Shear modulus, elastic constant C33 and maximum zone-centre phonon frequency without LO shift calculated for crystals of space group I4/mmm

Calculations with EAM, run in LAMMPS, gave the shear modulus, elastic constant C33 and maximum zone-centre phonon frequency without LO shift of 7 crystals of space group I4/mmm, which are listed in the table.

<table>
<tr><th>crystal</th><th>shear modulus (GPa)</th><th>C33 (GPa)</th><th>max. phonon at Γ, no LO shift (cm⁻¹)</th></tr>
<tr><td>FeCo2Ni</td><td>56.2</td><td>184</td><td>312.5</td></tr>
<tr><td>Co2NiAg</td><td>41.6</td><td>182</td><td>259.4</td></tr>
<tr><td>Ni5Au3</td><td>37.7</td><td>152</td><td>225.4</td></tr>
<tr><td>CuAg3</td><td>35.8</td><td>144</td><td>187.1</td></tr>
<tr><td>Co2Cu</td><td>61.5</td><td>196</td><td>267.2</td></tr>
<tr><td>Ta8Co</td><td>56.9</td><td>241</td><td>165.3</td></tr>
<tr><td>Ni2Au</td><td>30.7</td><td>155</td><td>221.1</td></tr>
</table>

Co2Cu gave the highest shear modulus of all the crystals listed (61.5 GPa), and Ni2Au gave the lowest shear modulus (30.7 GPa). A higher shear modulus tended to go with a higher elastic constant C33 in this set. Ni5Au3 did not follow this tendency. Its shear modulus was higher than that of Ni2Au (37.7 GPa against 30.7 GPa), yet its elastic constant C33 was lower, at 152 GPa against 155 GPa.